The following values of band gaps were obtained from PBE+D3(BJ) calculations in GPAW 26.7.0 for 12 crystals of space group I-4. The crystal structures had been relaxed with PBE before these calculations. Unlike the other columns, the mean atomic mass is not calculated but taken from the formula.

```
crystal     mean atomic mass (u)  band gap (eV)
BAsO4                         25           4.50
Be2SiGeAs4                    52           0.61
Cu2GePbSe4                    90           0.00
Ga2CdS4                       54           2.12
Cu2ZnSnSe4                    78           0.00
Ga5As4P                       68           0.47
Au2GePbSe4                   124           0.20
BeCdSn2P4                     60           0.73
Ag2GePbSe4                   101           0.50
AlGaCdS4                      48           2.33
Al2CdS4                       42           2.69
K2ZnSiSe4                     61           2.16
```

For Cu2GePbSe4 0.00 eV, Ag2GePbSe4 0.50 eV, Au2GePbSe4 0.20 eV, where one element is replaced by the next one down its group, the band gap does not follow a single direction. On the whole, a larger band gap goes together with a lower mean atomic mass in this table. The tendency does not hold for every pair. For K2ZnSiSe4, the band gap is larger than for Be2SiGeAs4 (2.16 eV and 0.61 eV), but the mean atomic mass is higher (61 u and 52 u). The tendency is also not followed by Ag2GePbSe4 relative to Cu2ZnSnSe4. At 0.50 eV, the band gap of Ag2GePbSe4 is larger than that of Cu2ZnSnSe4 (0.00 eV), whereas the mean atomic mass of Ag2GePbSe4, at 101 u, is higher than that of Cu2ZnSnSe4, at 78 u. The mean band gap is 0.33 eV for the 4 crystals that contain germanium and 1.88 eV for the others.